Maximum zone-centre phonon frequency without LO shift and Young's modulus, computed for crystals of space group P3m1 that contain phosphorus

This table lists maximum zone-centre phonon frequency without LO shift and Young's modulus for 15 crystals of space group P3m1 that contain phosphorus, all calculated with PBEsol in VASP.

```
crystal     max. phonon at Γ, no LO shift (cm⁻¹)  Young's modulus (GPa)
B3P2N                                        979                    367
B2PN                                         960                    445
GaB2SbP2                                     720                    191
Al6AsP5                                      471                    114
AlGa2AsP2                                    433                    119
Al3Sb2P                                      413                     82
LuAlP2                                       400                     32
AlInBiP                                      398                     62
AlTlAsP                                      371                     76
Ga6As5P                                      358                    112
Ga2SbP                                       340                     92
In4AsP3                                      325                     78
In6Sb2AsP3                                   310                     62
In4Sb2AsP                                    298                     57
ZnPbAsP                                      289                     64
```

The range of Young's modulus runs from 32 GPa for LuAlP2 up to 445 GPa for B2PN. There's a general trend here: the higher the maximum zone-centre phonon frequency without LO shift, the higher the Young's modulus, more or less. It doesn't hold for LuAlP2 compared with In4AsP3. Its maximum zone-centre phonon frequency without LO shift is higher (400 cm⁻¹ against 325 cm⁻¹), yet its Young's modulus, at 32 GPa, is lower than that of In4AsP3, at 78 GPa. If you split off the 3 crystals that contain boron, their average Young's modulus is 334 GPa, compared with 79 GPa for the others.